## Nitrogen interstitials: defect formation energy and maximum shift of a host atom

Here are 16 nitrogen interstitials. The defect formation energy and maximum shift of a host atom in each row come from SevenNet-l3i5 calculations run in SevenNet.

```
crystal,crystal structure,defect,defect formation energy (eV),max. shift of a host atom (Å)
Al5Ni2,P6_3/mmc,"N interstitial, cell of 29 atoms",-0.7,0.08
GaAl3N4,Pm-3m,"N interstitial, cell of 33 atoms",3.0,0.63
AlGa4InN6,Cm,"N interstitial, cell of 37 atoms",2.8,0.76
ZrO2,P4_2/mnm,"N interstitial, cell of 25 atoms",4.2,0.80
TaMoN,P4/nmm,"N interstitial, cell of 25 atoms",0.3,0.35
Sc4Ir7Si6,Im-3m,"N interstitial, cell of 35 atoms",0.4,0.37
Rh,fcc,"N interstitial, cell of 28 atoms",1.7,0.09
HfTa4C5,C2/m,"N interstitial, cell of 31 atoms",3.2,0.35
Ni,fcc,"N interstitial, cell of 28 atoms",0.7,0.09
ZrSi,Cmcm,"N interstitial, cell of 25 atoms",-0.3,0.11
TiTaNbC3,P3m1,"N interstitial, cell of 25 atoms",2.7,0.39
Ti8C5,R-3m,"N interstitial, cell of 27 atoms",-3.7,0.08
TiSi2,Fddd,"N interstitial, +2.4% biaxial strain in the (001) plane, cell of 37 atoms",0.8,0.36
Si2GeN4,Cc,"N interstitial, cell of 29 atoms",3.6,0.53
VC,rock salt,"N interstitial, cell of 33 atoms",3.1,0.25
HfMoN2,P-6m2,"N interstitial, cell of 37 atoms",2.9,0.34
```

The 5 crystals that contain nitrogen have a mean maximum shift of a host atom of 0.52 Å. The others average 0.27 Å. Crystals with a larger maximum shift of a host atom mostly have a higher defect formation energy too. The N interstitial in VC and the N interstitial in Sc4Ir7Si6 are one counterexample. The maximum shift of a host atom of the N interstitial in Sc4Ir7Si6 (0.37 Å) is larger than that of the N interstitial in VC (0.25 Å), but the defect formation energy of the N interstitial in Sc4Ir7Si6 (0.4 eV) is lower than that of the N interstitial in VC (3.1 eV).

Defect energies refer to neutral defects, with atoms exchanged against the pure elements.